## Elastic constant C11 and lattice parameter a of crystals of space group P6_3mc

For 19 crystals of space group P6_3mc, the elastic constant C11 and lattice parameter a were calculated with PET-OMat-S+D3(BJ) using UPET 0.3.1. The results are collected in the following table.

```
crystal   C11 (GPa)  a (Å)
ZnPbTe2          53   4.34
InSe             62   4.05
In2SeS           72   3.97
GaInSe2          72   3.90
Ga2TeSe          77   3.94
AlSe             89   3.74
GaSe             91   3.78
In3As2P          92   4.26
Al2SeS           98   3.64
Ga2InAs3        101   4.11
Al3As2P         138   3.95
MoTeSe          162   3.39
VInC2           227   3.42
NbInC2          227   3.56
TaInC2          241   3.55
NbGaC2          247   3.41
ZrSiC2          255   3.36
TaGaC2          263   3.41
SiSnC2          332   3.32
```

In general, the elastic constant C11 is lower where the lattice parameter a is larger. A counterexample is provided by Ga2InAs3 and GaInSe2. The former has the larger lattice parameter a, 4.11 Å as opposed to 3.90 Å, but the higher elastic constant C11, 101 GPa as opposed to 72 GPa. Another case of this kind concerns Al3As2P and AlSe. The lattice parameter a of Al3As2P, at 3.95 Å, is larger than the 3.74 Å found for AlSe. Nevertheless, its elastic constant C11 is higher, with 138 GPa compared with 89 GPa. Taken as a group, the 7 crystals that contain carbon have a mean elastic constant C11 of 256 GPa, against 92 GPa for the rest of the table.